**Computed Poisson's ratio, longitudinal speed of sound and elastic constant C12 of crystals of three elements**

For 7 crystals of three elements, the Poisson's ratio, longitudinal speed of sound and elastic constant C12 were calculated with SevenNet-l3i5, using SevenNet 0.13.0, and are given in the following table.

```json
[
  {"crystal": "ZrCrN2", "structure": "P-6", "Poisson's ratio": 0.417, "longitudinal speed of sound (km/s)": 6.621, "C12 (GPa)": 248},
  {"crystal": "CdCuO2", "structure": "P4/mmm", "Poisson's ratio": 0.346, "longitudinal speed of sound (km/s)": 5.120, "C12 (GPa)": 164},
  {"crystal": "ZrCoP", "structure": "P-62m", "Poisson's ratio": 0.395, "longitudinal speed of sound (km/s)": 5.725, "C12 (GPa)": 159},
  {"crystal": "Lu3GaO6", "structure": "R-3", "Poisson's ratio": 0.316, "longitudinal speed of sound (km/s)": 5.318, "C12 (GPa)": 107},
  {"crystal": "Fe2Ni5Pt", "structure": "P4/mmm", "Poisson's ratio": 0.330, "longitudinal speed of sound (km/s)": 5.066, "C12 (GPa)": 96},
  {"crystal": "AgHF2", "structure": "R-3m", "Poisson's ratio": 0.447, "longitudinal speed of sound (km/s)": 3.437, "C12 (GPa)": 37},
  {"crystal": "NaInO", "structure": "P4/mmm", "Poisson's ratio": 0.139, "longitudinal speed of sound (km/s)": 4.045, "C12 (GPa)": 25}
]
```

With respect to the elastic constant C12, the extremes are ZrCrN2 at 248 GPa and NaInO at 25 GPa. The elastic constant C12 and the longitudinal speed of sound tend to rise together across the table. An exception is CdCuO2 compared with ZrCoP. Although CdCuO2 has the higher elastic constant C12, 164 GPa against 159 GPa, its longitudinal speed of sound of 5.120 km/s is lower than the 5.725 km/s of ZrCoP.